# Data brief on point defects in crystals that contain selenium: gap between filled and empty levels and maximum atomic spin moment

The table holds calculated gap between filled and empty levels and maximum atomic spin moment for 11 point defects in crystals that contain selenium. All runs used HSE06 in VASP. Structures had been relaxed with r2SCAN+rVV10 prior to these runs.

```
crystal     crystal structure                                             defect  gap between filled and empty levels (eV)  max. spin moment of an atom (μB)
SnSe2               CdI2 type                         Cu-doped, cell of 27 atoms                                     0.000                               0.3
BiSb3Se6                  R3m                         Si-doped, cell of 30 atoms                                     0.344                               0.2
WMoSe4                  P-6m2                         Ga-doped, cell of 24 atoms                                     0.000                               0.1
InSe                 P6_3/mmc                         Mo-doped, cell of 32 atoms                                     0.000                               1.8
GeBi4Se7                P-3m1                         Sn-doped, cell of 36 atoms                                     0.321                               0.2
WMo2Te4Se2               P3m1                          P-doped, cell of 63 atoms                                     0.499                               0.2
MoSe2                P6_3/mmc                         Co-doped, cell of 24 atoms                                     0.165                               1.9
ZrSe2               CdI2 type                         Ru-doped, cell of 27 atoms                                     0.420                               1.6
Mo2TeSe2S                P3m1                                             25% Cl                                     0.000                               0.9
W2Mo2TeSe7                 Cm  Mo-on-Se antisite (site 1 of 7), cell of 24 atoms                                     0.945                               2.1
WSe2                 P6_3/mmc                         Fe-doped, cell of 24 atoms                                     0.100                               3.1
```

There is no evident trend connecting the gap between filled and empty levels with the maximum atomic spin moment in these data. Fe-doped WSe2 has the largest maximum atomic spin moment here (3.1 μB), while Ga-doped WMoSe4 has the smallest (0.1 μB).